The elastic constant C44 and volume per atom of 6 crystals that contain calcium are shown below. They were computed with VASP 6.6.1 at the BEEF-vdW level. The column for mean atomic mass is taken from the formula of each crystal. It is not a calculated result.

| crystal | structure | C44 (GPa) | mean atomic mass (u) | volume per atom (Å³) |
|---|---|---|---|---|
| Ca3SiO | Pm-3m | 49.7 | 32.9 | 21.23 |
| CaTe | zinc blende | 6.9 | 83.8 | 45.68 |
| Ca6SiGeO2 | P4/mmm | 49.2 | 37.3 | 21.40 |
| CaBiAsO6 | P312 | 36.5 | 46.7 | 13.83 |
| Ca3GeO | Pm-3m | 48.5 | 41.8 | 21.59 |
| Ca2NbAlO6 | Fm-3m | 104.8 | 29.6 | 11.65 |

If the crystals are ranked by mean atomic mass, the ranking by elastic constant C44 runs exactly the other way. This holds without exception.